## Band gaps across crystals that contain gallium

Below you'll find band gaps for 9 crystals that contain gallium. These are calculated values (LDA, run in PySCF). For the geometries, I used structures that had already been relaxed with PBEsol, a different method. Mean atomic mass is just worked out from the formula, so it isn't a computed result like the other columns.

```
crystal	structure	band gap (eV)	mean atomic mass (u)
GaSb	zinc blende	0.00	96
Mn3GaC	Pm-3m	0.00	49
AlGaBi2	P3m1	0.00	129
AlGa2Sb3	P6_3mc	0.15	89
AlGaIn4N6	P3m1	0.29	53
GaB3P4	P-43m	0.43	28
Al2Ga2AsP3	Amm2	1.24	45
Ga2O3	R-3c	2.57	37
GaAlN2	Pmn2_1	2.95	31
```

Broadly, the crystals with a higher mean atomic mass are the ones with a smaller band gap, though there are exceptions. AlGa2Sb3 doesn't fit that tendency. Its mean atomic mass is higher than that of Mn3GaC (89 u against 49 u), yet its band gap is larger (0.15 eV against 0.00 eV). The same thing happens with Ga2O3 and GaB3P4. The mean atomic mass of Ga2O3 is higher than that of GaB3P4 (37 u vs. 28 u), yet its band gap is larger (2.57 eV vs. 0.43 eV).